Computed layer spacing, minimum direct gap, effective hole mass and electron affinity of sheets that contain bismuth

Using the unnamed code with PBE+D3(BJ), we calculated the layer spacing, minimum direct gap, effective hole mass and electron affinity of 6 sheets that contain bismuth, and the results are collected in the table.

| crystal | form | layer spacing (Å) | minimum direct gap (eV) | hole mass (mₑ) | electron affinity (eV) |
|---|---|---|---|---|---|
| LuBiS2O | 2 layers | 13.9182 | 0.6 | 0.101 | 4.30 |
| CaBiS2F | 2 layers | 13.7477 | 0.5 | 0.092 | 4.39 |
| Bi2Te3 | 3 layers | 10.1425 | 0.5 | 0.309 | 4.45 |
| BiSbTe3 | 3 layers | 10.0978 | 0.4 | 0.365 | 4.38 |
| Bi2Se3 | 2 layers | 9.5276 | 0.5 | 0.432 | 5.07 |
| BiSbS2I2 | 2 layers | 8.4291 | 1.5 | 0.989 | 4.01 |

Effective hole mass and layer spacing tend to move in opposite directions here: where the effective hole mass is larger, the layer spacing is usually smaller. Consider LuBiS2O and CaBiS2F. Although the effective hole mass of LuBiS2O is larger (0.101 mₑ against 0.092 mₑ), its layer spacing is larger: 13.9182 Å against 13.7477 Å. BiSbS2I2 has the largest effective hole mass in the table, at 0.989 mₑ, and CaBiS2F the smallest, at 0.092 mₑ.